### Results: mean nearest-neighbour distance and surface energy for films with (010) faces that contain germanium

I used UPET 0.3.1 with PET-OMat-S to calculate the mean nearest-neighbour distance and surface energy of the 13 films with (010) faces that contain germanium in this table.

| crystal | crystal structure | film | mean nearest-neighbour distance (Å) | surface energy (J/m²) |
|---|---|---|---|---|
| Ca2Ge(010) | Pnma | 4.8 Å | 2.9317 | 0.5 |
| YAlGe(010) | Cmcm | 15.5 Å | 2.8285 | 1.2 |
| ZrGe(010) | Pnma | 3.9 Å | 2.6896 | 1.5 |
| TaSiGe(010) | Fdd2 | 10.9 Å | 2.5983 | 1.7 |
| W3Si4Ge2(010) | Fmm2 | 13.9 Å | 2.5736 | 1.6 |
| W2MoSi5Ge(010) | Cm | 9.2 Å | 2.5514 | 1.9 |
| PtGe(010) | Pnma | 3.7 Å | 2.5438 | 0.6 |
| Pd2Pt4Ge3(010) | Amm2 | 17.3 Å | 2.5177 | 1.2 |
| MoSiGe(010) | P2_1/m | 5.1 Å | 2.5146 | 1.9 |
| PdPtGe2(010) | Pmn2_1 | 5.8 Å | 2.5111 | 1.1 |
| PdGe(010) | Pnma | 5.4 Å | 2.4899 | 0.9 |
| Nb2GeS(010) | Imm2 | 3.5 Å | 2.4708 | 1.7 |
| Ni2SiGe(010) | P2_1/m | 10.1 Å | 2.2902 | 1.5 |

In this set, knowing the surface energy of a crystal tells me little about its mean nearest-neighbour distance. Taking only the 5 crystals that contain silicon, I get a mean surface energy of 1.7 J/m², against 1.1 J/m² for all other entries.